Below are calculated values of elastic constant C33 and bulk modulus for 10 crystals that contain antimony. The calculations used SevenNet-l3i5 in SevenNet.

```json
[
  {"crystal": "LiSbTeSe (P3m1)", "C33 (GPa)": 39.61, "bulk modulus (GPa)": 27},
  {"crystal": "In5Sb4As (R3m)", "C33 (GPa)": 61.43, "bulk modulus (GPa)": 39},
  {"crystal": "Al3SbAs2 (I-4m2)", "C33 (GPa)": 86.87, "bulk modulus (GPa)": 60},
  {"crystal": "Al2SbAs (R3m)", "C33 (GPa)": 100.65, "bulk modulus (GPa)": 56},
  {"crystal": "Al2SbP (R3m)", "C33 (GPa)": 103.08, "bulk modulus (GPa)": 59},
  {"crystal": "Al8SbAs3P4 (R3m)", "C33 (GPa)": 119.33, "bulk modulus (GPa)": 67},
  {"crystal": "AuPdSnSb (P3m1)", "C33 (GPa)": 126.25, "bulk modulus (GPa)": 86},
  {"crystal": "Na2Pb6BiSbO12 (R-3)", "C33 (GPa)": 147.70, "bulk modulus (GPa)": 67},
  {"crystal": "Hf6BiSb (P-6m2)", "C33 (GPa)": 186.66, "bulk modulus (GPa)": 112},
  {"crystal": "Li2TaSbO6 (P4/m)", "C33 (GPa)": 424.99, "bulk modulus (GPa)": 144}
]
```

The highest bulk modulus here is 144 GPa, for Li2TaSbO6. The lowest is 27 GPa, for LiSbTeSe. Where the bulk modulus is higher, the elastic constant C33 is mostly higher too. Al3SbAs2 and Al2SbAs do not fit the tendency. The bulk modulus is 60 GPa for Al3SbAs2 and 56 GPa for Al2SbAs. The elastic constant C33 is 86.87 GPa for Al3SbAs2 and 100.65 GPa for Al2SbAs, so the elastic constant C33 of Al3SbAs2 is lower.